## Effective electron mass and band gap of crystals that contain fluorine

The effective electron mass and band gap in this table come from PBE calculations in GPAW 26.7.0 and cover 10 crystals that contain fluorine. Structure relaxation was done earlier with PBEsol, and I kept those structures here. I took the mean atomic mass straight from the formula, not from the calculations.

| crystal | electron mass (mₑ) | mean atomic mass (u) | band gap (eV) |
|---|---|---|---|
| Al2TlAgF8 (I4/mmm) | 1.5 | 43 | 3.0 |
| LiBiF6 (R-3) | 1.2 | 41 | 2.8 |
| LiSbF6 (R-3) | 1.0 | 30 | 4.9 |
| GeF2 (P2_12_12_1) | 1.0 | 37 | 3.9 |
| Li2SnF6 (P-31m) | 0.8 | 27 | 5.3 |
| SnF2 (P2_12_12_1) | 0.7 | 52 | 3.2 |
| Ge2OF5 (C2/m) | 0.6 | 32 | 3.4 |
| SrCdF4 (P4/mmm) | 0.5 | 46 | 4.1 |
| Pb2OF5 (C2/m) | 0.5 | 66 | 0.9 |
| SrPbNF (R3m) | 0.3 | 82 | 1.5 |

Band gap ranges from 0.9 eV for Pb2OF5 up to 5.3 eV for Li2SnF6. Crystals with a larger band gap mostly have a lower mean atomic mass, though not in every case. One case against the trend: for SnF2 the band gap is 3.2 eV and the mean atomic mass is 52 u, for LiBiF6 the band gap is 2.8 eV and the mean atomic mass is 41 u. The larger band gap here comes with the higher mean atomic mass. Mean band gap: 4.3 eV for the 3 crystals that contain lithium, 2.9 eV for all others.

With PBE, the calculated band gaps usually come out smaller than the measured values.